The table below lists the elastic constant C33, elastic constant C13, elastic constant C44 and Poisson's ratio of 6 crystals of space group P-6m2, all calculated with r2SCAN in GPAW.

| crystal | C33 (GPa) | C13 (GPa) | C44 (GPa) | Poisson's ratio |
|---|---|---|---|---|
| Y4As2Se3 | 112.43 | 27 | 17.77 | 0.32 |
| MgZnSe2 | 66.92 | 36 | 26.82 | 0.34 |
| Y4As2S3 | 130.86 | 34 | 27.34 | 0.29 |
| SiSn | 149.03 | 23 | 31.74 | 0.23 |
| SiGe | 201.87 | 28 | 48.93 | 0.21 |
| SiC | 547.26 | 28 | 115.80 | 0.17 |

The elastic constant C33 ranges from 66.92 GPa for MgZnSe2 up to 547.26 GPa for SiC. Here the Poisson's ratios fall strictly as the elastic constants C33 rise, across every crystal in the table. Among the crystals, 3 contain silicon. Their mean elastic constant C33 is 299.39 GPa, against 103.40 GPa for all the others.